# The maximum atomic spin moment and maximum gap near the Fermi level of oxygen vacancies in crystals that contain oxygen

Calculations with r2SCAN in VASP 6.6.1 supplied the maximum atomic spin moment and maximum gap near the Fermi level of the 7 oxygen vacancies in crystals that contain oxygen shown in the table. The geometries used here come from an earlier relaxation with PBEsol.

```
crystal,crystal structure,defect,max. spin moment of an atom (μB),max. gap near the Fermi level (eV)
Mg2TiO4,Imma,"O vacancy (next to 3 Mg and 1 Ti), cell of 27 atoms",0.3,2.1
TiO2,P4_2/mnm,"O vacancy, cell of 23 atoms",0.3,2.2
NiO,R-3m,"O vacancy, cell of 27 atoms",1.5,1.4
HfTi2VO8,P2/m,"O vacancy (next to 2 Ti and 1 V), cell of 23 atoms",1.8,1.6
Li2MgMn3O8,R-3m,"O vacancy (next to 1 Li and 3 Mn), cell of 27 atoms",2.9,0.5
Li2AlFeO4,Pmn2_1,"O vacancy (site 1 of 3), cell of 31 atoms",4.0,1.0
MnO,R-3m,"O vacancy, −3.6% biaxial strain in the (0001) plane, cell of 27 atoms",4.4,1.2
```

Among the crystals listed, the O vacancy in TiO2 has the largest maximum gap near the Fermi level, at 2.2 eV, and the O vacancy in Li2MgMn3O8 the smallest maximum gap near the Fermi level, at 0.5 eV. Crystals with a larger maximum gap near the Fermi level generally have a smaller maximum atomic spin moment.

One departure from the trend concerns the O vacancy in MnO and the O vacancy in Li2MgMn3O8. The maximum gap near the Fermi level is 1.2 eV for the O vacancy in MnO and 0.5 eV for the O vacancy in Li2MgMn3O8, while the maximum atomic spin moment is 4.4 μB and 2.9 μB respectively, so the maximum atomic spin moment of the O vacancy in MnO is larger. The mean maximum gap near the Fermi level is 2.0 eV for the 3 crystals that contain titanium and 1.0 eV for all other crystals in the table.